This entry lists 7 point defects in crystals that contain arsenic together with their maximum shift of a host atom, outward shift of the neighbours and gap between filled and empty levels, which I obtained from PBE calculations in VASP 6.6.1.

```
crystal      crystal structure                                                                         defect  max. shift of a host atom (Å)  mean outward shift of neighbours (Å)  gap between filled and empty levels (eV)
AlInSbAs                   R3m  As-on-In antisite, −1.2% biaxial strain in the (0001) plane, cell of 28 atoms                            0.0                                 −0.02                                      0.59
In2SbAs                  P-4m2                                                   As vacancy, cell of 31 atoms                            0.6                                  0.05                                      0.00
Mg2ZnAsP                  P3m1                                             Zn-on-P antisite, cell of 30 atoms                            0.4                                  0.01                                      0.00
Ga2In2SbAs3                 Cm                                     As vacancy (site 3 of 3), cell of 31 atoms                            1.1                                 −0.19                                      0.00
Al5Ga2As5P2                R3m                               P-on-As antisite (site 4 of 5), cell of 42 atoms                            0.1                                 −0.07                                      1.16
Ga2In3As2P3                R3m                     Ga-on-In antisite (next to 3 As and 1 P), cell of 30 atoms                            0.2                                 −0.14                                      0.02
Al4SbAsP2                   Cm                               As-on-P antisite (site 2 of 2), cell of 32 atoms                            0.1                                  0.07                                      0.82
```

- I get a mean gap between filled and empty levels of 0.86 eV for the 3 crystals that contain aluminium and 0.01 eV for the remaining ones.
- As a rule, a larger gap between filled and empty levels goes with a smaller maximum shift of a host atom in this table.
- The P-on-As antisite in Al5Ga2As5P2 does not fit this: its gap between filled and empty levels is larger than that of the As-on-In antisite in AlInSbAs (1.16 eV against 0.59 eV), yet its maximum shift of a host atom is larger (0.1 Å against 0.0 Å).